### Volume per atom and density for a set of crystals with the spinel structure

The 8 crystals with the spinel structure in the table are listed with their volume per atom and density. These were obtained from calculations with PET-OMAD-S+D3(BJ) in UPET. The mean atomic mass comes from the formula alone, not from the calculations.

```
crystal	volume per atom (Å³)	density (g/cm³)	mean atomic mass (u)
Mg2SiSe4	21.194	4.394	56
ZnGa2S4	17.817	4.435	48
Mg2SnO4	11.077	4.954	33
CaAl2S4	20.119	2.621	32
Mg2SiS4	18.012	2.699	29
ZnAl2O4	9.322	4.665	26
MgAl2O4	9.362	3.605	20
Mg2SiO4	9.261	3.604	20
```

Highest value of volume per atom: Mg2SiSe4, 21.194 Å³. Lowest value: Mg2SiO4, 9.261 Å³. The volume per atom and the mean atomic mass tend to rise together. CaAl2S4 and ZnGa2S4 run against this tendency. CaAl2S4 has the larger volume per atom, 20.119 Å³ against 17.817 Å³, but its mean atomic mass, 32 u, is lower than the 48 u of ZnGa2S4. Another counterexample: the volume per atom is larger for Mg2SiS4 (18.012 Å³) than for Mg2SnO4 (11.077 Å³), whereas the mean atomic mass is lower for Mg2SiS4 (29 u) than for Mg2SnO4 (33 u). Series with one element going down a group: Mg2SiO4 9.261 Å³, Mg2SiS4 18.012 Å³, Mg2SiSe4 21.194 Å³. The volume per atom rises throughout.